Table of shear modulus, bulk modulus and mean nearest-neighbour distance for crystals of four elements

Calculations with PBEsol in VASP 6.6.1 give the shear modulus, bulk modulus and mean nearest-neighbour distance listed below for 8 crystals of four elements.

```
crystal	structure	shear modulus (GPa)	bulk modulus (GPa)	mean nearest-neighbour distance (Å)
TaNb3Ru4Sb4	P-43m	72.5	188.4	2.650
Ca2TaBiO6	C2/m	56.6	141.7	2.090
Ba2BiAsO6	Fm-3m	67.1	139.8	2.128
Al6Sb3As2P	Pmm2	34.1	63.0	2.498
MgPbSeS	P4/mmm	34.7	60.6	2.847
CsRbCu2O4	Amm2	13.1	34.6	2.079
SiGeS2O2	C2	21.4	32.3	1.856
K2PtI3Br	Amm2	5.6	10.4	2.783
```

Within this table, the mean nearest-neighbour distance and the shear modulus appear to be unrelated. Although the mean nearest-neighbour distance of Ca2TaBiO6 (2.090 Å) is close to that of CsRbCu2O4 (2.079 Å), their shear modulus differs clearly: 56.6 GPa against 13.1 GPa. The largest mean nearest-neighbour distance in the table belongs to MgPbSeS, at 2.847 Å, and the smallest to SiGeS2O2, at 1.856 Å.